# Calculated values of Poisson's ratio, mean nearest-neighbour distance and Debye temperature, crystals of three elements

Values of Poisson's ratio, mean nearest-neighbour distance and Debye temperature were calculated for 18 crystals of three elements using MACE-MPA-0 in MACE and are tabulated here. The mean atomic mass is computed from the formula and is not an output of the calculations.

\begin{tabular}{lrrrrr}
\hline
crystal & structure & Poisson's ratio & mean atomic mass (u) & mean nearest-neighbour distance (Å) & elastic Debye temperature (K) \\
\hline
CoMoB & P-62m & 0.325 & 55.2 & 2.23 & 594.2 \\
Si14GeC & Pm & 0.258 & 29.9 & 2.27 & 516.2 \\
TaVO4 & Cmmm & 0.321 & 49.3 & 2.00 & 479.3 \\
IrRu3O8 & Immm & 0.353 & 52.0 & 1.98 & 476.6 \\
MgZn2O3 & P6\_3mc & 0.351 & 33.8 & 2.00 & 441.5 \\
CoRuSi4 & C2/m & 0.374 & 45.4 & 2.33 & 407.5 \\
TaNb4P5 & C2/m & 0.307 & 70.7 & 2.47 & 393.3 \\
CoNiPd2 & Pmm2 & 0.333 & 82.6 & 2.56 & 363.6 \\
BaLi4N2 & I4\_1/amd & 0.293 & 27.6 & 2.10 & 357.5 \\
ZrInNi2 & P6\_3/mmc & 0.311 & 80.9 & 2.60 & 350.1 \\
ZrTaGe2 & P4/mmm & 0.300 & 104.4 & 2.66 & 324.5 \\
Mg2ZnPd & P4/mmm & 0.305 & 55.1 & 2.79 & 301.9 \\
MgPbS2 & R-3m & 0.274 & 73.9 & 2.75 & 283.1 \\
Hf3Bi2S3 & P-62m & 0.301 & 131.2 & 2.65 & 211.0 \\
Y2Mg3As4 & P-43m & 0.384 & 61.2 & 2.75 & 210.7 \\
Hf2NiIr & P4/mmm & 0.415 & 152.0 & 2.79 & 183.3 \\
LuMgHg2 & Heusler & 0.311 & 150.1 & 3.07 & 177.4 \\
Cs2TeSe2 & Cmc2\_1 & 0.285 & 110.3 & 3.05 & 109.8 \\
\hline
\end{tabular}

CoMoB shows the highest Debye temperature in the table (594.2 K). The lowest Debye temperature belongs to Cs2TeSe2 (109.8 K). As a rule, the mean nearest-neighbour distance falls as the Debye temperature rises, although individual crystals deviate. One exception is CoMoB compared with IrRu3O8. Its Debye temperature of 594.2 K exceeds the 476.6 K of IrRu3O8, while its mean nearest-neighbour distance of 2.23 Å is larger than the 1.98 Å of IrRu3O8. The 3 crystals that contain oxygen have a mean Debye temperature of 465.8 K, against 318.9 K for the others.